Calculated density of states near the Fermi level and defect formation energy for point defects in crystals that contain ruthenium

For 9 point defects in crystals that contain ruthenium, density of states near the Fermi level and defect formation energy as calculated with PBEsol using CP2K 2026.2.

| crystal | crystal structure | defect | DOS within 0.4 eV of the Fermi level (states/eV per atom) | defect formation energy (eV) |
|---|---|---|---|---|
| Al2NiRu | P4/mmm | Ru vacancy, −3% biaxial strain in the (001) plane, cell of 31 atoms | 0.463 | 1.670 |
| GaRu | P4/mmm | Ru vacancy, −1.5% biaxial strain in the (001) plane, cell of 31 atoms | 0.790 | 0.015 |
| Ru3Re | P6_3/mmc | Re vacancy, cell of 23 atoms | 0.874 | 3.902 |
| Al4CuRu | P4/mmm | Ru-on-Cu antisite, cell of 24 atoms | 0.343 | -1.432 |
| In2Ru | Fddd | H interstitial, cell of 25 atoms | 0.309 | 0.422 |
| TiNbRu2O8 | Cmm2 | Nb-on-Ru antisite (site 1 of 2), cell of 24 atoms | 0.295 | -4.996 |
| IrRuO4 | Cmmm | Ir vacancy, −1.5% biaxial strain in the (100) plane, cell of 23 atoms | 0.538 | 2.752 |
| ZrRuAs | P-62m | Ru vacancy, cell of 26 atoms | 0.523 | 0.935 |
| YRu2Si2 | I4/mmm | Si vacancy, cell of 24 atoms | 0.664 | 4.697 |

Where defect formation energy is higher, density of states near the Fermi level is mostly higher as well. The Ru vacancy in Al2NiRu and the Ru vacancy in GaRu go against this. The Ru vacancy in Al2NiRu has the higher defect formation energy (1.670 eV against 0.015 eV) but a lower density of states near the Fermi level (0.463 states/eV per atom against 0.790 states/eV per atom). The Re vacancy in Ru3Re has the highest density of states near the Fermi level (0.874 states/eV per atom), and the Nb-on-Ru antisite in TiNbRu2O8 has the lowest density of states near the Fermi level (0.295 states/eV per atom).

Each defect is neutral, and its energy counts atoms as exchanged with the pure elements.